This table covers 9 point defects in crystals that contain indium and gives change in volume per atom, maximum gap near the Fermi level and distance to the site's neighbours for each. The values come from PBE calculations run in VASP.

| crystal | crystal structure | defect | change in volume (%) | max. gap near the Fermi level (eV) | mean distance to neighbours (Å) |
|---|---|---|---|---|---|
| YSc2InN4 | I-4m2 | Zn-doped, cell of 32 atoms | -0.93 | 0.670 | 2.37 |
| InGaZnO4 | R3m | 25% Si | -0.39 | 1.088 | 1.78 |
| TaInO4 | Cmmm | Sn-doped, +2% biaxial strain in the (100) plane, cell of 24 atoms | 0.28 | 1.961 | 2.19 |
| AlGaIn2O6 | R3 | Ge-doped, cell of 40 atoms | 0.62 | 1.747 | 1.98 |
| Al3Ga2InN6 | Cm | Ge-doped, cell of 36 atoms | 0.85 | 1.835 | 1.92 |
| InP | zinc blende | 6.25% Sn | 1.00 | 0.301 | 2.62 |
| AlInCdO4 | Imma | Tl-doped, cell of 28 atoms | 1.51 | 0.678 | 2.28 |
| AlGaInN3 | Cm | Pb-doped, cell of 24 atoms | 2.04 | 0.521 | 2.24 |
| Sc2InN3 | P-3m1 | S-doped, cell of 24 atoms | 4.44 | 0.874 | 2.48 |

Where the distance to the site's neighbours is larger, the maximum gap near the Fermi level is mostly smaller. Exceptions exist. Take Sn-doped TaInO4: its distance to the site's neighbours, 2.19 Å, is larger than that of InGaZnO4 with 25% Si, 1.78 Å. Yet its maximum gap near the Fermi level, 1.961 eV, is larger than that of InGaZnO4 with 25% Si, 1.088 eV. A further exception: S-doped Sc2InN3 has a larger distance to the site's neighbours than Pb-doped AlGaInN3 (2.48 Å vs. 2.24 Å), but its maximum gap near the Fermi level is larger (0.874 eV vs. 0.521 eV). InP with 6.25% Sn has the largest distance to the site's neighbours in the table, 2.62 Å. InGaZnO4 with 25% Si has the smallest distance to the site's neighbours, 1.78 Å.